Values of minimum optical phonon frequency, mean nearest-neighbour distance and Fermi velocity for 6 crystals of space group P4/mmm. They were calculated in VASP with PBE.

| crystal | min. optical phonon at Γ (cm⁻¹) | mean nearest-neighbour distance (Å) | mean Fermi velocity (×10⁵ m/s) |
|---|---|---|---|
| AgRh3 | 95.59 | 2.684 | 3.75 |
| Mg2CuAg | 100.63 | 2.783 | 11.17 |
| TaRu | 139.41 | 2.757 | 4.87 |
| AlInNi2 | 58.57 | 2.629 | 6.95 |
| CaLiMg2 | 143.25 | 3.131 | 5.43 |
| Co2Cu | -127.05 | 2.381 | 2.37 |

The mean nearest-neighbour distance follows the minimum optical phonon frequency in most cases. A higher minimum optical phonon frequency tends to mean a larger mean nearest-neighbour distance. TaRu goes against this: its minimum optical phonon frequency is higher than that of Mg2CuAg (139.41 cm⁻¹ against 100.63 cm⁻¹), yet its mean nearest-neighbour distance is smaller (2.757 Å against 2.783 Å). For minimum optical phonon frequency, the top value is 143.25 cm⁻¹, for CaLiMg2. The bottom value is -127.05 cm⁻¹, for Co2Cu. Imaginary phonon frequencies are listed here as negative numbers. Any such entry shows that the structure is unstable in this form.